The following table contains the density of states near the Fermi level and work function of 7 films with (001) faces. None of the values are measured. They were obtained from calculations with r2SCAN in VASP 6.6.1. All structures had first been relaxed using PBE, and these calculations start from the relaxed geometries.

| crystal | crystal structure | film | DOS within 0.2 eV of the Fermi level (states/eV per atom) | work function (eV) |
|---|---|---|---|---|
| YB12(001) | Fm-3m | 3.7 Å | 0.330 | 6.0 |
| PdAs2(001) | Pa-3 | 9.1 Å | 0.426 | 5.0 |
| Au(001) | bcc | 11.6 Å | 0.271 | 4.9 |
| MnGe(001) | P2_13 | 9.5 Å | 0.532 | 4.4 |
| VB(001) | Cmcm | 8.9 Å | 0.405 | 3.9 |
| ZrNi(001) | Cmcm | 10.2 Å | 0.797 | 3.9 |
| HfNbC2(001) | – | 9 Å, Hf at the surface | 0.260 | 3.5 |

The work function ranges from 3.5 eV for HfNbC2(001) to 6.0 eV for YB12(001). In this table, the density of states near the Fermi level and the work function show no clear relation to each other.